# Point defects in crystals that contain nitrogen: change in volume per atom and density of states near the Fermi level

All values in the table are calculated results: the change in volume per atom and density of states near the Fermi level of 8 point defects in crystals that contain nitrogen, obtained with LDA in VASP.

```
crystal	crystal structure	defect	change in volume (%)	DOS within 0.4 eV of the Fermi level (states/eV per atom)
NbW2C2N	P3m1	O-doped, cell of 24 atoms	0.23	0.15
In3As2N	P3m1	12.5% Ge	-0.39	0.18
Zr2NbC2N	P-3m1	W-doped, cell of 24 atoms	-0.90	0.27
TaNbCN	R3m	B-doped, cell of 28 atoms	0.49	0.32
Sc2VN3	P-3m1	Ti-doped, cell of 24 atoms	0.95	0.32
LaNiBN	P4/nmm	Cu-doped, cell of 32 atoms	0.49	0.39
TiMo3N4	P-3m1	6.25% S	2.77	0.40
WMo3N4	P-3m1	25% O	1.37	0.54
```

The density of states near the Fermi level ranges from 0.15 states/eV per atom for O-doped NbW2C2N up to 0.54 states/eV per atom for WMo3N4 with 25% O. In general, the change in volume per atom and the density of states near the Fermi level go up together, although not in every case. One case that goes against this is O-doped NbW2C2N compared with W-doped Zr2NbC2N. With a change in volume per atom of 0.23 % against -0.90 %, O-doped NbW2C2N has the larger change in volume per atom, but its density of states near the Fermi level of 0.15 states/eV per atom is lower than the 0.27 states/eV per atom of W-doped Zr2NbC2N. The 3 crystals that contain niobium have a mean density of states near the Fermi level of 0.25 states/eV per atom, compared with 0.37 states/eV per atom for the others.